Below are 16 crystals that contain titanium. The mean nearest-neighbour distance and density of states near the Fermi level in the table come from revPBE calculations run in SIESTA. The mean atomic mass is given by the composition, so it does not come out of the calculations.

```
crystal    structure  mean nearest-neighbour distance (Å)  mean atomic mass (u)  DOS within 0.2 eV of the Fermi level (states/eV per atom)
Ba2TiNbO6     P4/mmm                                2.209                    51                                                        0.2
TiTaC2          R-3m                                2.209                    63                                                        0.3
TiNbCN           R3m                                2.176                    42                                                        0.4
Ti2NiS4         C2/m                                2.412                    40                                                        0.4
TiSiGe          F222                                2.617                    50                                                        0.4
TiRe2Mo      Heusler                                2.719                   129                                                        0.4
Ti2N          rutile                                2.091                    37                                                        0.5
Ti4Si3Ge        P2/m                                2.636                    44                                                        0.6
TiWO4           Cmmm                                1.998                    49                                                        0.6
TiCo2Mo      Heusler                                2.613                    65                                                        0.7
TiNbRu2       P4/mmm                                2.699                    86                                                        0.8
TiPdSi          F222                                2.632                    61                                                        0.9
TiPtSi          F222                                2.628                    90                                                        0.9
TiMo            Cmmm                                2.697                    72                                                        1.3
TiW             Cmmm                                2.761                   116                                                        1.4
TiNi       CsCl type                                2.622                    53                                                        1.4
```

There is a tendency for the mean nearest-neighbour distance to be larger where the mean atomic mass is higher. TiTaC2 has a higher mean atomic mass than Ti4Si3Ge (63 u vs. 44 u), yet the mean nearest-neighbour distance of TiTaC2 is smaller: 2.209 Å vs. 2.636 Å.

A further exception is TiWO4 compared with Ti2NiS4. Its mean atomic mass is higher (49 u vs. 40 u), while its mean nearest-neighbour distance is smaller (1.998 Å vs. 2.412 Å). TiW has the largest mean nearest-neighbour distance in the table at 2.761 Å, and TiWO4 the smallest mean nearest-neighbour distance at 1.998 Å.